Crystals that contain tin and their calculated mean nearest-neighbour distance, formation energy and density

The table below contains 17 crystals that contain tin, together with their mean nearest-neighbour distance, formation energy and density as calculated in GPAW 26.7.0 with r2SCAN. The column of mean atomic mass requires no calculation, as it is determined by the formula.

```
crystal,structure,mean atomic mass (u),mean nearest-neighbour distance (Å),formation energy (eV/atom),density (g/cm³)
Cu2ZnSnS4,Aem2,54.9,2.300,-0.5115,4.5
Ge5Sn2C5,Pm,55.1,1.955,0.7053,5.8
Si5Ge6Sn,Pm,57.9,2.415,0.0518,4.3
SiSn2C,P-4m2,69.4,2.344,0.6505,5.4
TiFe2Sn,Heusler,69.6,2.599,-0.0731,8.5
Si3GeSn3,Cm,73.3,2.481,0.1110,4.6
Pd2SiSn,Pmn2_1,89.9,2.541,-0.4839,8.7
SnAs,rock salt,96.8,2.872,-0.0573,6.8
CdSnTeS,R3m,97.7,2.873,-0.4044,6.2
Ge2SnTe2Se,P3m1,99.7,2.821,-0.1532,5.9
InAgSn2,P-6m2,115.0,2.882,0.1176,7.4
In3Sn,I4/mmm,115.8,3.293,0.0592,7.3
CuAuSn2,R3,124.5,2.653,-0.0617,9.9
Sn3Pb5Se8,P2/m,126.5,3.022,-0.5663,7.4
FeSnPb,Ima2,127.3,2.830,0.2249,9.9
AuSn3,Cu3Au type,138.3,3.257,0.1948,9.4
AgAu2Sn3,P-6m2,143.0,2.828,-0.0675,10.3
```

The mean atomic mass broadly follows the mean nearest-neighbour distance: where the mean nearest-neighbour distance is larger, the mean atomic mass is mostly higher too. The tendency does not hold for every pair. For In3Sn, the mean nearest-neighbour distance is larger than for AgAu2Sn3 (3.293 Å and 2.828 Å), but the mean atomic mass is lower (115.8 u and 143.0 u). Although the mean nearest-neighbour distance of SnAs (2.872 Å) is close to that of AgAu2Sn3 (2.828 Å), their mean atomic mass differs clearly: 96.8 u against 143.0 u.